## Values of shear modulus, bulk modulus, mean nearest-neighbour distance and density for a set of crystals of two elements

Below are the shear modulus, bulk modulus, mean nearest-neighbour distance and density of 11 crystals of two elements, all calculated with revPBE+D3(BJ) in Quantum ESPRESSO.

```
crystal,structure,shear modulus (GPa),bulk modulus (GPa),mean nearest-neighbour distance (Å),density (g/cm³)
HgSe,zinc blende,11,49.0,2.67,8.0
HgTe,zinc blende,11,41.1,2.83,7.8
Li3Au,Fm-3m,14,47.1,2.59,6.7
BaO,rock salt,37,70.5,2.78,5.9
ZnTe,zinc blende,22,51.3,2.62,5.8
SrO,rock salt,58,87.6,2.58,5.0
MgTe,zinc blende,11,39.2,2.76,3.9
MgO,rock salt,134,160.2,2.10,3.6
Li3Cd,Fm-3m,11,28.0,2.74,3.5
CaO,rock salt,80,110.8,2.39,3.4
ZnCl2,P4_2/nmc,11,21.5,2.29,3.2
```

With one element moving down its group, as in MgO 134 GPa, CaO 80 GPa, SrO 58 GPa, BaO 37 GPa, the shear modulus falls throughout. On the whole, the shear modulus rises with the bulk modulus in this table. HgSe and Li3Au go the other way. The bulk modulus is 49.0 GPa for HgSe and 47.1 GPa for Li3Au, so higher for HgSe, but the shear modulus of HgSe is lower, 11 GPa against 14 GPa. On average, the shear modulus is 77 GPa for the 4 crystals that contain oxygen and 13 GPa for the others.